The table lists the minimum direct gap, electron affinity and surface energy of 14 films with (11-20) faces that contain sulfur. All values were calculated with PBE in Quantum ESPRESSO.

<table>
<tr><th>crystal</th><th>crystal structure</th><th>film</th><th>minimum direct gap (eV)</th><th>electron affinity (eV)</th><th>surface energy (J/m²)</th></tr>
<tr><td>CuInS2(11-20)</td><td>P3m1</td><td>5.9 Å</td><td>0.5</td><td>4.6</td><td>0.307</td></tr>
<tr><td>InCuSeS(11-20)</td><td>R3m</td><td>8.0 Å</td><td>0.4</td><td>4.4</td><td>0.269</td></tr>
<tr><td>Zn3Cd2S5(11-20)</td><td>R3m</td><td>7.9 Å</td><td>2.0</td><td>4.1</td><td>0.302</td></tr>
<tr><td>SnPbSeS(11-20)</td><td>R3m</td><td>6.4 Å</td><td>0.9</td><td>3.9</td><td>0.355</td></tr>
<tr><td>Zn4TeSe2S(11-20)</td><td>P3m1</td><td>10.2 Å</td><td>1.6</td><td>3.8</td><td>0.185</td></tr>
<tr><td>MgHgS2(11-20)</td><td>R3m</td><td>4.1 Å</td><td>2.6</td><td>3.7</td><td>0.228</td></tr>
<tr><td>MgCdSeS(11-20)</td><td>R3m</td><td>4.2 Å</td><td>2.6</td><td>3.6</td><td>0.326</td></tr>
<tr><td>Zn2SeS(11-20)</td><td>P3m1</td><td>5.9 Å</td><td>2.5</td><td>3.6</td><td>0.323</td></tr>
<tr><td>Pb3Se2S(11-20)</td><td>P-3m1</td><td>8.7 Å</td><td>1.3</td><td>3.5</td><td>0.248</td></tr>
<tr><td>SnPb2SeS2(11-20)</td><td>P3m1</td><td>4.3 Å</td><td>1.6</td><td>3.2</td><td>0.143</td></tr>
<tr><td>NaBiSeS(11-20)</td><td>R3m</td><td>4.1 Å</td><td>2.4</td><td>2.8</td><td>0.233</td></tr>
<tr><td>NaYS2(11-20)</td><td>R-3m</td><td>4.0 Å</td><td>3.1</td><td>2.5</td><td>0.632</td></tr>
<tr><td>Sr2SO(11-20)</td><td>R-3m</td><td>7.9 Å</td><td>2.2</td><td>2.0</td><td>0.601</td></tr>
<tr><td>La2SO2(11-20)</td><td>P-3m1</td><td>8.1 Å</td><td>2.7</td><td>1.7</td><td>0.843</td></tr>
</table>

In most pairs of crystals, the one with the larger electron affinity has the smaller minimum direct gap. Compare MgHgS2(11-20) with SnPb2SeS2(11-20). With 3.7 eV against 3.2 eV, MgHgS2(11-20) has the larger electron affinity. Its minimum direct gap, however, is larger, at 2.6 eV against 1.6 eV. MgCdSeS(11-20) and Sr2SO(11-20) also go against the tendency. MgCdSeS(11-20) has the larger electron affinity (3.6 eV against 2.0 eV), yet its minimum direct gap is larger than that of Sr2SO(11-20): 2.6 eV against 2.2 eV. CuInS2(11-20) has the largest electron affinity in the table, 4.6 eV. The smallest electron affinity belongs to La2SO2(11-20), at 1.7 eV.